The table below gives the elastic constant C44, band gap and volume per atom of 15 crystals of space group Fm-3m, calculated with LDA in SIESTA. The mean atomic mass in the table is not a result of the calculations. It follows directly from the formula.

```json
[
  {"crystal": "Ba2NaBrO6", "C44 (GPa)": 64.82, "band gap (eV)": 0.538, "mean atomic mass (u)": 47, "volume per atom (Å³)": 13.151},
  {"crystal": "Cs2CdPbI6", "C44 (GPa)": 5.80, "band gap (eV)": 0.913, "mean atomic mass (u)": 135, "volume per atom (Å³)": 42.598},
  {"crystal": "Li3In", "C44 (GPa)": 34.85, "band gap (eV)": 0.000, "mean atomic mass (u)": 34, "volume per atom (Å³)": 16.838},
  {"crystal": "TiSnBr6", "C44 (GPa)": 1.41, "band gap (eV)": 1.275, "mean atomic mass (u)": 81, "volume per atom (Å³)": 37.924},
  {"crystal": "KBa2BrO6", "C44 (GPa)": 34.50, "band gap (eV)": 1.387, "mean atomic mass (u)": 49, "volume per atom (Å³)": 14.323},
  {"crystal": "TiSnF6", "C44 (GPa)": 1.33, "band gap (eV)": 2.676, "mean atomic mass (u)": 35, "volume per atom (Å³)": 18.629},
  {"crystal": "Li3Bi", "C44 (GPa)": 48.44, "band gap (eV)": 0.408, "mean atomic mass (u)": 57, "volume per atom (Å³)": 17.715},
  {"crystal": "Cs2CdPbF6", "C44 (GPa)": 12.93, "band gap (eV)": 3.596, "mean atomic mass (u)": 70, "volume per atom (Å³)": 18.893},
  {"crystal": "Ba2TiPbO6", "C44 (GPa)": 89.94, "band gap (eV)": 1.416, "mean atomic mass (u)": 63, "volume per atom (Å³)": 13.772},
  {"crystal": "AlAg3", "C44 (GPa)": 71.89, "band gap (eV)": 0.000, "mean atomic mass (u)": 88, "volume per atom (Å³)": 15.700},
  {"crystal": "K2InAgCl6", "C44 (GPa)": 2.83, "band gap (eV)": 0.620, "mean atomic mass (u)": 51, "volume per atom (Å³)": 25.688},
  {"crystal": "Sr2VAlO6", "C44 (GPa)": 148.80, "band gap (eV)": 1.272, "mean atomic mass (u)": 35, "volume per atom (Å³)": 10.601},
  {"crystal": "Ba2CaMoO6", "C44 (GPa)": 62.84, "band gap (eV)": 2.042, "mean atomic mass (u)": 51, "volume per atom (Å³)": 14.137},
  {"crystal": "Li3As", "C44 (GPa)": 66.37, "band gap (eV)": 1.220, "mean atomic mass (u)": 24, "volume per atom (Å³)": 13.627},
  {"crystal": "TiSnPb2O6", "C44 (GPa)": 49.56, "band gap (eV)": 2.573, "mean atomic mass (u)": 68, "volume per atom (Å³)": 12.557}
]
```

Crystals with a larger volume per atom tend, on the whole, to have a lower elastic constant C44. For AlAg3 and TiSnPb2O6 the tendency is reversed. The volume per atom is 15.700 Å³ for AlAg3 and 12.557 Å³ for TiSnPb2O6, while the elastic constant C44 is 71.89 GPa and 49.56 GPa, so that the elastic constant C44 of AlAg3 is higher despite its larger volume per atom. The highest elastic constant C44 belongs to Sr2VAlO6 (148.80 GPa), and the lowest elastic constant C44 to TiSnF6 (1.33 GPa). Of the crystals in the table, 6 contain oxygen. Their mean elastic constant C44 is 75.08 GPa, while that of the others is 27.32 GPa.